### Formation energy, effective hole mass, effective electron mass and minimum optical phonon frequency for a set of crystals of space group I-4

The formation energy, effective hole mass, effective electron mass and minimum optical phonon frequency given here for 14 crystals of space group I-4 are calculated values (r2SCAN, the unnamed code).

| crystal | formation energy (eV/atom) | hole mass (mₑ) | electron mass (mₑ) | min. optical phonon at Γ (cm⁻¹) |
|---|---|---|---|---|
| Zn2SiGeSb4 | -0.038 | 0.1 | 0.141 | 57.5 |
| MgCdPb2P4 | -0.109 | 0.1 | 0.037 | 55.8 |
| Zn2GeSnAs4 | -0.243 | 0.1 | 0.032 | 69.8 |
| MgBeSi2As4 | -0.317 | 0.3 | 0.380 | 99.5 |
| MgCdSi2P4 | -0.411 | 0.4 | 0.392 | 92.0 |
| MgAg2GeSe4 | -0.550 | 0.4 | 0.136 | 20.8 |
| BeAg2SnS4 | -0.565 | 0.6 | 0.212 | 36.0 |
| ZnCuAgSiS4 | -0.633 | 0.6 | 0.230 | 61.6 |
| LiAl2AgTe4 | -0.650 | 0.4 | 0.205 | 41.2 |
| MgAlGaSe4 | -1.053 | 0.7 | 0.238 | 83.1 |
| Li2BeSnS4 | -1.119 | 0.7 | 0.502 | 127.1 |
| Li2GaInS4 | -1.182 | 0.7 | 0.346 | 102.2 |
| LiPbBO4 | -1.805 | 2.6 | 0.612 | 165.7 |
| YScV2O8 | -3.186 | 2.0 | 2.147 | 161.8 |

The highest formation energy in the table is found for Zn2SiGeSb4, with -0.038 eV/atom. The lowest formation energy is that of YScV2O8, with -3.186 eV/atom. A higher formation energy is mostly accompanied by a smaller effective hole mass in this table. Although the formation energy of BeAg2SnS4 (-0.565 eV/atom) is higher than that of LiAl2AgTe4 (-0.650 eV/atom), the effective hole mass of BeAg2SnS4 (0.6 mₑ) is larger than that of LiAl2AgTe4 (0.4 mₑ).